Here are mean nearest-neighbour distance, lattice parameter b and density for 7 crystals of space group Pmma. None of these are measured. They were calculated with PBEsol in ABINIT. The mean atomic mass is not a calculated result. It follows from the formula.

```
crystal  mean nearest-neighbour distance (Å)   b (Å)  density (g/cm³)  mean atomic mass (u)
Se                                     2.666  2.7768              6.0                  79.0
SiC                                    1.828  3.1063              3.1                  20.0
Ca2SO                                  2.533  3.5979              3.0                  32.1
Pb2SO                                  2.676  3.7940              9.1                 115.6
Sr2SO                                  2.690  3.8211              4.4                  55.8
ZrTiO4                                 1.978  3.8726              4.4                  33.8
Ba2SO                                  2.850  4.0525              5.3                  80.7
```

The largest mean nearest-neighbour distance in the table belongs to Ba2SO. The smallest belongs to SiC. As a rule, a larger mean nearest-neighbour distance comes with a higher mean atomic mass. The rule is not strict. Compare Ca2SO with ZrTiO4. Ca2SO has the larger mean nearest-neighbour distance: 2.533 Å against 1.978 Å. Its mean atomic mass is lower, though: 32.1 u against 33.8 u. Compare Pb2SO and Sr2SO. The mean nearest-neighbour distance is almost equal (2.676 Å, 2.690 Å). The mean atomic mass is not (115.6 u, 55.8 u). In the series Ca2SO 2.533 Å, Sr2SO 2.690 Å, Ba2SO 2.850 Å, one element moves down its group. The mean nearest-neighbour distance rises steadily.